## Densities of states near the Fermi level across crystals that contain calcium

What follows is a table of 14 crystals that contain calcium. The densities of states near the Fermi level in it were calculated at the LDA level with FLEUR. Before these calculations, the structures had been relaxed with a different method, r2SCAN. The mean atomic mass is listed for reference. It is fixed by the composition, not computed.

```
crystal              mean atomic mass (u)  DOS within 0.2 eV of the Fermi level (states/eV per atom)
CaHg2 (P6/mmm)                        147                                                       0.51
CaSnPb2 (P4/mmm)                      143                                                       0.38
CaPt6B2 (P6/mmm)                      137                                                       0.29
CaAuSb (P6_3mc)                       120                                                       0.08
CaHgBiF (P4/nmm)                      117                                                       0.23
CaPd2 (cubic Laves)                    84                                                       0.58
Ca6PbBiN2 (Fm-3m)                      68                                                       0.48
Ca2SnPBr3 (P4/mmm)                     67                                                       0.12
CaGa2 (cubic Laves)                    60                                                       0.48
CaGa2C2 (P2/m)                         41                                                       0.33
CaSi2 (R-3m)                           32                                                       0.18
Ca2CuO3 (Immm)                         32                                                       0.12
CaAl2 (cubic Laves)                    31                                                       0.48
CaAl2C2 (P2/m)                         24                                                       0.27
```

The density of states near the Fermi level ranges from 0.08 states/eV per atom for CaAuSb up to 0.58 states/eV per atom for CaPd2. Density of states near the Fermi level and mean atomic mass don't seem to be connected in any obvious way here.